Calculated maximum atomic spin moment and formation energy of crystals of space group Cmc2_1 that contain phosphorus

For 15 crystals of space group Cmc2_1 that contain phosphorus, I calculated the maximum atomic spin moment and formation energy with PBE as implemented in VASP 6.6.1. The results are collected in the following table.

```
crystal    max. spin moment of an atom (μB)  formation energy (eV/atom)
Ba2MnAsP                               3.96                      −0.801
VMn5P4                                 2.51                      −0.518
Mn5NiP4                                2.31                      −0.509
Fe7AsP6                                0.79                      −0.508
V6As3P                                 0.00                      −0.504
CoNi2P3                                0.00                      −0.494
Co3SiP2                                0.00                      −0.487
Mn2Ni5P7                               0.35                      −0.466
Co7As2P5                               0.00                      −0.451
Co7Sb2P5                               0.00                      −0.397
Co2NiAs2P                              0.00                      −0.396
Mn4MoBP                                2.57                      −0.308
Co6As3P                                0.60                      −0.241
Mn6As3P                                2.97                      −0.222
Cr6As3P                                2.45                      −0.119
```

For these crystals, knowing the formation energy says little about the maximum atomic spin moment. I find a mean maximum atomic spin moment of 2.44 μB for the 6 crystals that contain manganese, and 0.43 μB for the rest. VMn5P4 and Fe7AsP6 have nearly the same formation energy (−0.518 eV/atom and −0.508 eV/atom), but clearly different maximum atomic spin moments (2.51 μB and 0.79 μB).